For 11 crystals of two elements, the band gaps below were calculated with PBE+D3(BJ) in VASP 6.6.1. Before these calculations, the crystal structures were relaxed with PBEsol. Only the mean atomic mass is taken from the formula. The calculations do not supply it.

```
crystal,structure,band gap (eV),mean atomic mass (u)
LaC6,P6_3/mmc,0.00,30.14
Hg3Sb,Pmmm,0.00,180.88
CaGe2,P6_3mc,0.00,61.78
Ag4Te3,R-3m,0.00,116.33
InAg4,P-6m2,0.00,109.26
Sn3N4,P6_3/m,0.20,58.88
SiGe9,R3m,0.21,68.18
BP,zinc blende,1.22,20.89
Al4C3,R-3m,1.31,20.57
CsI,CsCl type,4.00,129.91
BaCl2,Pnma,5.03,69.41
```

Compare SiGe9 (mean atomic mass 68.18 u, band gap 0.21 eV) with BaCl2 (mean atomic mass 69.41 u, band gap 5.03 eV): close in mean atomic mass, clearly apart in band gap. Sorting by mean atomic mass does not sort the crystals by band gap in any clear way.